Using the unnamed code, the distance to the site's neighbours, gap between filled and empty levels and substitution energy were calculated at the HSE06 level for 9 point defects in crystals that contain barium, and the values are summarised in the following table.

| crystal | crystal structure | defect | mean distance to neighbours (Å) | gap between filled and empty levels (eV) | substitution energy (eV) |
|---|---|---|---|---|---|
| BaMgF4 | Cmc2_1 | Zn-doped, cell of 24 atoms | 2.0491 | 8.374 | 3.52 |
| BaO | NiAs type | Ca-doped, cell of 36 atoms | 2.5476 | 3.841 | -0.08 |
| BaLa2PdO5 | P4/mbm | Fe-doped, cell of 36 atoms | 1.9706 | 3.270 | -1.34 |
| Ba2LaTaO6 | R-3 | N-doped, cell of 30 atoms | 2.0814 | 2.004 | 5.42 |
| Ba2SiTe4 | P2_1/m | Sr-doped, cell of 28 atoms | 3.5027 | 1.812 | 0.57 |
| BaYAgTe3 | Cmcm | Sr-doped, cell of 36 atoms | 3.6574 | 1.408 | 0.49 |
| BaAl2Se2S2 | Cccm | As-doped, cell of 28 atoms | 2.4501 | 1.220 | 2.89 |
| BaScCuSe3 | Cmcm | Cl-doped, cell of 36 atoms | 2.8034 | 0.000 | 0.69 |
| Ba3SnO | Pm-3m | P-doped, cell of 35 atoms | 3.8165 | 0.000 | 0.29 |

Zn-doped BaMgF4 and N-doped Ba2LaTaO6 are almost indistinguishable in distance to the site's neighbours (2.0491 Å against 2.0814 Å), yet their gap between filled and empty levels differs substantially, being 8.374 eV for Zn-doped BaMgF4 and 2.004 eV for N-doped Ba2LaTaO6. Broadly speaking, the distance to the site's neighbours and the gap between filled and empty levels move in opposite directions: where the former is larger, the latter is usually smaller. Ca-doped BaO and N-doped Ba2LaTaO6 depart from this pattern: with 2.5476 Å against 2.0814 Å, Ca-doped BaO has the larger distance to the site's neighbours, yet its gap between filled and empty levels of 3.841 eV is larger than the 2.004 eV found for N-doped Ba2LaTaO6. Defect energies refer to neutral defects and to atoms exchanged with the pure elements.